Table: lattice parameter a and minimum optical phonon frequency of crystals of space group Pm-3m that contain nitrogen

Listed below are the lattice parameter a and minimum optical phonon frequency of 7 crystals of space group Pm-3m that contain nitrogen, as calculated with MACE-MPA-0 in MACE 0.3.16. The mean atomic mass in the table is not a calculated result. It follows directly from the formula.

```
crystal,mean atomic mass (u),a (Å),min. optical phonon at Γ (cm⁻¹)
Gd3InN,120,4.87,85.7
Pb3PN,133,4.96,-234.7
Ti4C3N,30,4.31,231.5
TiFe3N,46,3.77,89.5
Pb3SbN,151,5.08,-206.6
ZrIn3N4,61,4.72,79.1
InNi3N,61,3.88,103.3
```

Looking at the minimum optical phonon frequency column, the values range from -234.7 cm⁻¹ for Pb3PN up to 231.5 cm⁻¹ for Ti4C3N. In most cases, the crystal with the higher mean atomic mass has the lower minimum optical phonon frequency. An exception: Gd3InN has a mean atomic mass of 120 u and ZrIn3N4 one of 61 u, so the mean atomic mass of Gd3InN is higher. Even so, the minimum optical phonon frequency of Gd3InN (85.7 cm⁻¹) is higher than that of ZrIn3N4 (79.1 cm⁻¹). In this table, imaginary phonon frequencies are listed as negative values. If you see one, the structure is not stable in the form it was computed in.